What follows is a table of 10 films with (110) faces. The electron affinity and minimum direct gap given for each were calculated in SIESTA 5.4.2 with vdW-DF-cx.

```
crystal	crystal structure	film	electron affinity (eV)	minimum direct gap (eV)
LiAlF4(110)	P-43m	11.7 Å	3.02	6.560
Li2O(110)	antifluorite	13.1 Å	1.13	3.617
CaTe(110)	–	9 Å, Ca at the surface	2.38	1.974
AgCl(110)	–	10 Å, Ag at the surface	4.38	1.170
SiGe(110)	zinc blende	9.8 Å, H-capped	3.38	1.168
ZnSnP2(110)	I-42d	7.9 Å	4.42	1.078
GaBi(110)	zinc blende	4.5 Å	3.57	1.062
Si(110)	diamond	11.5 Å, H-capped	3.80	0.970
CaMgTe2(110)	–	9 Å, Mg at the surface	4.02	0.868
Cu2Ag3Cl5(110)	–	10 Å, Cu at the surface	4.89	0.754
```

- The minimum direct gap spans a range from 0.754 eV for Cu2Ag3Cl5(110) up to 6.560 eV for LiAlF4(110).
- On the whole, the electron affinity is smaller where the minimum direct gap is larger. This is a tendency, not a strict law.
- One departure from the rule is found in AgCl(110), whose minimum direct gap of 1.170 eV is larger than the 1.062 eV of GaBi(110), while its electron affinity of 4.38 eV is larger than the 3.57 eV of GaBi(110).
- ZnSnP2(110) and Si(110) also do not follow the tendency. With 1.078 eV, the minimum direct gap of ZnSnP2(110) is larger than the 0.970 eV of Si(110), while the electron affinity of ZnSnP2(110), 4.42 eV, is larger than that of Si(110), 3.80 eV.